**Poisson's ratio, longitudinal speed of sound and Debye temperature in crystals that contain silicon, calculated values**

The table lists the Poisson's ratio, longitudinal speed of sound and Debye temperature of 11 crystals that contain silicon, calculated with SevenNet-0 in SevenNet. The column of mean atomic mass is taken from the formula of each crystal.

```
crystal       structure  Poisson's ratio  mean atomic mass (u)  longitudinal speed of sound (km/s)  elastic Debye temperature (K)
YScSiGeO7            P1           0.3266                  31.5                                7.00                            504
Co4NiSi10          R-3m           0.4542                  38.4                                5.93                            248
Mg2In2CdSiO8         Cm           0.3505                  39.1                                5.94                            412
ZrHfTiSiO8           P2           0.3818                  39.5                                6.78                            431
VNiSiGe              Pm           0.3669                  52.6                                5.95                            381
NiSiGe           P4/nmm           0.4205                  53.1                                5.01                            256
CoNi2PtSi4       P2_1/m           0.3752                  60.5                                5.45                            350
SiSnPb2O6           R-3           0.3540                  65.7                                5.28                            367
Zr2VRu3Si3         Amm2           0.3852                  69.0                                5.75                            336
LiCoIrSi          F-43m           0.3595                  71.5                                5.05                            351
Hf3Co3Si2Ge       P-62m           0.3550                  93.5                                4.76                            308
```

Co4NiSi10 has the highest Poisson's ratio in the table (0.4542). The lowest belongs to YScSiGeO7 (0.3266). The Debye temperature mostly falls as the Poisson's ratio rises across the table. One exception is ZrHfTiSiO8. It has a higher Poisson's ratio than Hf3Co3Si2Ge, 0.3818 against 0.3550, but a higher Debye temperature, 431 K against 308 K. A near match in Poisson's ratio (0.3505 for Mg2In2CdSiO8, 0.3550 for Hf3Co3Si2Ge) comes with a clear gap in Debye temperature (412 K against 308 K).

Some of these crystals exist only on paper, and calculations of this kind do not show which of them can be made.